Table: change in volume per atom and density of states near the Fermi level, point defects in crystals that contain tungsten

For each of 11 point defects in crystals that contain tungsten, the change in volume per atom and density of states near the Fermi level were calculated with r2SCAN, using the unnamed plane-wave code, and are entered in the table.

```
crystal,crystal structure,defect,change in volume (%),DOS within 0.4 eV of the Fermi level (states/eV per atom)
WSiGe,Cm,"Bi-doped, cell of 36 atoms",2.799,0.183
WSi4C5,R3m,"Nb-doped, cell of 40 atoms",0.661,0.195
HfWN2,P-6m2,"O-doped, cell of 36 atoms",0.109,0.205
W2MoSi4Ge2,Fmm2,"Ti-doped, cell of 27 atoms",0.433,0.223
WMoSi4C6,P3m1,"Bi-doped, cell of 48 atoms",2.451,0.318
W,Pm-3n,3.12% Ti,-0.057,0.413
TiWSiGe,Pmm2,"Nb-doped, cell of 32 atoms",0.739,0.429
NbW2Mo,Pmmm,12.5% Ta,0.028,0.434
TaW2Mo2N5,P-6m2,5% C,0.076,0.464
WN,wurtzite,"P-doped, cell of 36 atoms",2.302,0.489
TaW2C,R-3m,"Bi-doped, cell of 28 atoms",0.693,0.490
```

Bi-doped WSiGe has the largest change in volume per atom, at 2.799 %. W with 3.12% Ti has the smallest, at -0.057 %. Sorting by density of states near the Fermi level does not put the change in volume per atom in any recognisable order. P-doped WN and Bi-doped TaW2C have nearly the same density of states near the Fermi level (0.489 states/eV per atom and 0.490 states/eV per atom) but clearly different changes in volume per atom (2.302 % and 0.693 %).